## Computed elastic constant C44 and longitudinal speed of sound, crystals that contain arsenic

The table lists the elastic constant C44 and longitudinal speed of sound of 9 crystals that contain arsenic, calculated with SevenNet-l3i5+D3(BJ) in SevenNet.

| crystal | C44 (GPa) | longitudinal speed of sound (km/s) |
|---|---|---|
| Ga2InAs3 (P6_3mc) | 21.2 | 4.1 |
| Al4GaAsP4 (I-4) | 54.6 | 6.9 |
| Al4BiAs3 (P3m1) | 19.1 | 4.5 |
| As2O3 (Fd-3m) | 11.1 | 2.5 |
| GaAs (wurtzite) | 21.9 | 4.4 |
| LiAsO3 (R-3c) | 19.6 | 4.4 |
| Al4GaAs4P (I-4) | 43.2 | 5.6 |
| AlIn2As3 (P3m1) | 20.1 | 4.3 |
| CaMg2As2 (P-3m1) | 38.5 | 5.4 |

Where the elastic constant C44 is higher, the longitudinal speed of sound tends to be higher as well. Ga2InAs3 and Al4BiAs3 go against it. Although the elastic constant C44 of Ga2InAs3 (21.2 GPa) is higher than that of Al4BiAs3 (19.1 GPa), its longitudinal speed of sound (4.1 km/s) is lower than the 4.5 km/s of Al4BiAs3.

For the 4 crystals that contain aluminium, the mean longitudinal speed of sound is 5.3 km/s. For the rest it is 4.2 km/s. Of these, Al4GaAsP4 has the highest longitudinal speed of sound (6.9 km/s) and As2O3 the lowest longitudinal speed of sound (2.5 km/s).